### Calculated formation energy and lattice parameter a for crystals of space group P31m that contain nitrogen

All 16 crystals of space group P31m that contain nitrogen in the table were run through UPET with PET-MAD-S 1.6 to obtain their formation energy and lattice parameter a.

| crystal | formation energy (eV/atom) | a (Å) |
|---|---|---|
| GaIn5N6 | -0.2044 | 6.036 |
| AlIn5N6 | -0.3614 | 6.009 |
| Ga6As5N | -0.3711 | 6.678 |
| B6P5N | -0.4306 | 5.362 |
| AlGa3In2N6 | -0.6143 | 5.702 |
| AlGa5N6 | -0.8379 | 5.489 |
| InB5N6 | -0.8631 | 4.729 |
| Ta4CN | -0.8803 | 5.357 |
| Al2GaB3N6 | -0.9422 | 4.953 |
| Sc2AlIn3N6 | -0.9425 | 6.016 |
| Ta2NbV3N6 | -1.0040 | 5.406 |
| TaNb2V3N6 | -1.0060 | 5.419 |
| TaNbN | -1.0546 | 5.317 |
| Zr3Hf3C5N | -1.0603 | 5.677 |
| ScAl2Ga3N6 | -1.1940 | 5.579 |
| Sc5AlN6 | -1.9679 | 6.289 |

For this set, formation energy shows no obvious dependence on lattice parameter a. With almost equal lattice parameter a, 6.036 Å for GaIn5N6 and 6.016 Å for Sc2AlIn3N6, the two still end up far apart in formation energy, at -0.2044 eV/atom and -0.9425 eV/atom. The 3 crystals that contain scandium have a mean formation energy of -1.3681 eV/atom, against -0.7408 eV/atom for the rest. At the top of the range sits GaIn5N6, with a formation energy of -0.2044 eV/atom. Sc5AlN6 is at the bottom with -1.9679 eV/atom.